Results for crystals of space group P2: Debye temperature and electronic permittivity

For 9 crystals of space group P2, the Debye temperature and electronic permittivity were calculated with PBEsol in VASP. The results are given in the following table.

```
crystal    elastic Debye temperature (K)  electronic relative permittivity
SiGe2SnO8                          696.8                             4.361
ZrHfGe2O8                          428.4                             4.298
Si3SnO8                            864.9                             3.832
YScTaNbO8                          361.8                             5.068
Sc2TaNbO8                          509.3                             5.314
LuYTa2O8                           421.4                             4.732
Y2TaNbO8                           479.1                             4.857
MgZnMo2O8                          435.9                             5.487
TaNbGa2O8                          524.3                             5.283
```

The electronic permittivity and the Debye temperature of these crystals do not appear to be related in any clear way. The highest electronic permittivity in the table belongs to MgZnMo2O8 (5.487). The lowest belongs to Si3SnO8 (3.832).

Calculations of this kind do not establish whether all of these crystals can be made, and some of them exist only on paper.